Computed minimum optical phonon frequency, minimum direct gap, maximum zone-centre phonon frequency without LO shift and mean nearest-neighbour distance for a set of crystals of three elements

For each of 11 crystals of three elements, the minimum optical phonon frequency, minimum direct gap, maximum zone-centre phonon frequency without LO shift and mean nearest-neighbour distance given in the table were obtained from PBE+U calculations carried out with VASP.

| crystal | structure | min. optical phonon at Γ (cm⁻¹) | minimum direct gap (eV) | max. phonon at Γ, no LO shift (cm⁻¹) | mean nearest-neighbour distance (Å) |
|---|---|---|---|---|---|
| K2LiSb | Cmcm | 57 | 0.95 | 434.9 | 3.15 |
| TaFeSb | half-Heusler | 173 | 1.57 | 262.9 | 2.56 |
| MgZnO2 | P3m1 | 139 | 2.26 | 527.3 | 1.97 |
| BeCdF4 | Cmmm | -452 | 4.01 | 794.4 | 1.83 |
| VFeSb | half-Heusler | 219 | 1.32 | 268.6 | 2.51 |
| CoAgO2 | R-3m | 91 | 2.26 | 644.5 | 1.98 |
| GeCO4 | F-43m | -262 | 2.76 | 1224.5 | 1.44 |
| LuNiP | half-Heusler | 183 | 0.97 | 230.4 | 2.52 |
| HfSnO3 | cubic perovskite | -164 | 1.80 | 562.3 | 2.24 |
| NbFeSb | half-Heusler | 197 | 1.22 | 254.0 | 2.57 |
| Ce3ZrO8 | P4/mmm | -73 | 2.23 | 599.5 | 2.33 |

Among the crystals in the table, VFeSb has the highest minimum optical phonon frequency, at 219 cm⁻¹, and BeCdF4 has the lowest minimum optical phonon frequency, at -452 cm⁻¹. For most pairs of crystals in the table, the one with the higher minimum optical phonon frequency has the lower maximum zone-centre phonon frequency without LO shift.

One departure from the trend concerns VFeSb and LuNiP. With 219 cm⁻¹ against 183 cm⁻¹, VFeSb has the higher minimum optical phonon frequency, but its maximum zone-centre phonon frequency without LO shift (268.6 cm⁻¹) is higher than that of LuNiP (230.4 cm⁻¹). Moving down the group for the element that varies gives VFeSb 219 cm⁻¹, NbFeSb 197 cm⁻¹, TaFeSb 173 cm⁻¹, with a decrease in minimum optical phonon frequency at every step. Where a phonon frequency in the table is listed as negative, it stands for an imaginary frequency, and the structure is accordingly not stable in this form.